Density and mean nearest-neighbour distance of crystals of space group P6_3/mmc that contain carbon

For 11 crystals of space group P6_3/mmc that contain carbon, we calculated the density and mean nearest-neighbour distance with LDA, using GPAW 26.7.0. The results are collected in the following table.

```
crystal,density (g/cm³),mean nearest-neighbour distance (Å)
AlW3C2,13.8,2.2093
Ta2PC,12.9,2.2773
ReC2,12.6,2.0895
Nb2GaC,8.0,2.3095
Nb2PC,7.3,2.2808
Ti2SnC,6.6,2.3049
V2PC,5.7,2.1239
SnC,5.6,2.0407
BaCO3,5.0,1.5714
GeC,4.5,1.8556
SiC,2.4,1.7761
```

AlW3C2 has the highest density of all entries (13.8 g/cm³), while SiC has the lowest (2.4 g/cm³). In most cases, the crystal with the larger mean nearest-neighbour distance also has the higher density. Nb2GaC and AlW3C2 go against this tendency. With a mean nearest-neighbour distance of 2.3095 Å, Nb2GaC is above AlW3C2 (2.2093 Å), while the density of Nb2GaC, 8.0 g/cm³, is lower than that of AlW3C2, 13.8 g/cm³. Along V2PC 5.7 g/cm³, Nb2PC 7.3 g/cm³, Ta2PC 12.9 g/cm³, where one element is replaced by the next one down its group, the density goes up at each step. Ta2PC and Nb2PC have nearly the same mean nearest-neighbour distance (2.2773 Å and 2.2808 Å), but clearly different values of the density: 12.9 g/cm³ and 7.3 g/cm³.